## Table of crystals of space group Cc with computed density and mean nearest-neighbour distance

We computed density and mean nearest-neighbour distance with r2SCAN in the unnamed plane-wave code for 9 crystals of space group Cc, and the table gives the results. The mean atomic mass column is not a result of the calculations but follows from the formula.

| crystal | mean atomic mass (u) | density (g/cm³) | mean nearest-neighbour distance (Å) |
|---|---|---|---|
| Ca2MgN2 | 26.49 | 2.730 | 2.1845 |
| Al2TeSeS | 58.52 | 3.557 | 2.3733 |
| MgZnTeSe | 74.06 | 4.451 | 2.5468 |
| AlGaInAs3 | 72.72 | 4.921 | 2.4805 |
| ZnCd2Se3 | 87.85 | 5.479 | 2.5218 |
| ZnBeCdTe3 | 94.93 | 5.548 | 2.5497 |
| Cu2GeSe3 | 72.77 | 5.608 | 2.3848 |
| HfSi2N4 | 41.53 | 6.457 | 1.7555 |
| LaPd3I2N2 | 92.50 | 6.480 | 2.2125 |

For the mean nearest-neighbour distance, the extremes are ZnBeCdTe3 (2.5497 Å) and HfSi2N4 (1.7555 Å). If you compare crystals two at a time, the one with the larger mean nearest-neighbour distance mostly also has the higher mean atomic mass.

The tendency does not hold for AlGaInAs3 compared with LaPd3I2N2. Although the mean nearest-neighbour distance of AlGaInAs3 is larger, at 2.4805 Å against 2.2125 Å, its mean atomic mass of 72.72 u is lower than the 92.50 u of LaPd3I2N2. Although Ca2MgN2 and LaPd3I2N2 share nearly the same mean nearest-neighbour distance, 2.1845 Å and 2.2125 Å, their mean atomic masses of 26.49 u and 92.50 u are clearly different.